Minimum direct gap and electron affinity, films that contain sodium

Table lists 11 films that contain sodium with minimum direct gap and electron affinity, calculated with HSE06 in VASP 6.6.1. Before the runs, all structures had been relaxed with r2SCAN.

```
crystal	crystal structure	film	minimum direct gap (eV)	electron affinity (eV)
NaIO4(001)	I4_1/a	5.9 Å	4.364	5.2
NaSbO3(11-20)	R-3	8.0 Å	3.633	4.5
NaCdSb(010)	Pnma	11.8 Å	0.770	3.5
NaCuSe(100)	P4/nmm	10.1 Å	1.112	3.1
NaBiO3(11-20)	R-3	5.6 Å	2.532	5.3
NaYbS2(11-20)	R-3m	7.7 Å	3.589	2.2
NaI(001)	rock salt	12.8 Å	4.779	1.9
NaSb(001)	P2_1/c	16.4 Å	1.384	2.5
CsNa2Bi(110)	Heusler	5.7 Å	0.418	1.8
NaH(110)	rock salt	11.9 Å	4.348	1.1
Na3In2CoO6(010)	C2/m	14.1 Å	2.959	2.7
```

Minimum direct gap versus electron affinity: no discernible pattern. NaIO4(001) and NaBiO3(11-20) match closely in electron affinity (5.2 eV vs 5.3 eV) while differing in minimum direct gap (4.364 eV vs 2.532 eV).